# Calculated shear modulus, formation energy and density for crystals of two elements

We calculated shear modulus, formation energy and density for 10 crystals of two elements. The method was PET-OMAD-S, and the program was UPET 0.3.1.

```
crystal             shear modulus (GPa)  formation energy (eV/atom)  density (g/cm³)
CaAg3 (Cu3Au type)                    8                     −0.1174              7.7
ZrTe (WC type)                       64                     −0.9917              7.8
TaPd2 (Immm)                         79                     −0.5020             14.3
LiZn2 (P6/mmm)                       31                     −0.1662              5.3
Cd3Pd2 (P-3m1)                       25                     −0.2954              9.5
Ge4C (C2/m)                          55                      0.3439              5.6
Ti2C (Fd-3m)                         85                     −0.7234              4.6
AlSb (wurtzite)                      27                     −0.1148              4.2
Pt5S4 (P2_1/c)                       59                     −0.3961             12.4
TeSe3 (Im-3m)                        20                      0.0602              6.3
```

The formation energy ranges from −0.9917 eV/atom for ZrTe to 0.3439 eV/atom for Ge4C. Crystals with a higher shear modulus mostly have a lower formation energy. Ge4C and CaAg3 go against the tendency. The shear modulus is higher for Ge4C, at 55 GPa against 8 GPa. Its formation energy is still higher, at 0.3439 eV/atom against −0.1174 eV/atom.